## Hydrogen-doped crystals: change in volume per atom and substitution energy

The table lists the change in volume per atom and substitution energy of 12 hydrogen-doped crystals, calculated with PBEsol in VASP.

```
crystal    crystal structure                                                            defect  change in volume (%)  substitution energy (eV)
SiO2                   I-42d                                         H-doped, cell of 24 atoms                  6.01                      6.76
GeO2                    Pbcn                                         H-doped, cell of 24 atoms                  2.39                      4.44
MgZnO2                    Pm                                         H-doped, cell of 32 atoms                  1.53                      5.59
SrTiO3                P4/mbm                                         H-doped, cell of 30 atoms                  0.04                      4.08
Zr3O                    R-3c                                         H-doped, cell of 32 atoms                 -0.02                      5.28
ZrHf4N5                 R-3m                                         H-doped, cell of 30 atoms                 -0.06                      3.15
BaSrNb2O6              Fm-3m                                         H-doped, cell of 30 atoms                 -0.08                      5.35
Hf3CN2                  P2/m                                         H-doped, cell of 24 atoms                 -0.16                      2.80
TiN                rock salt                                         H-doped, cell of 32 atoms                 -0.18                      2.38
K2NiO2                I4/mmm  H-doped, −1% biaxial strain in the (001) plane, cell of 25 atoms                 -0.37                      3.18
OsO2                P4_2/mnm                                         H-doped, cell of 24 atoms                 -0.73                      3.19
VPbO3                   P4mm                                         H-doped, cell of 30 atoms                 -5.19                      3.79
```

H-doped SiO2 has the largest change in volume per atom in the table, 6.01 %, and H-doped VPbO3 the smallest, -5.19 %. In most cases, the crystal with the higher substitution energy also has the larger change in volume per atom. H-doped VPbO3 and H-doped Hf3CN2 go against this. H-doped VPbO3 has the higher substitution energy (3.79 eV against 2.80 eV), yet its change in volume per atom is smaller: -5.19 % against -0.16 %. Defect energies are given for neutral defects, with atoms exchanged with the pure elements.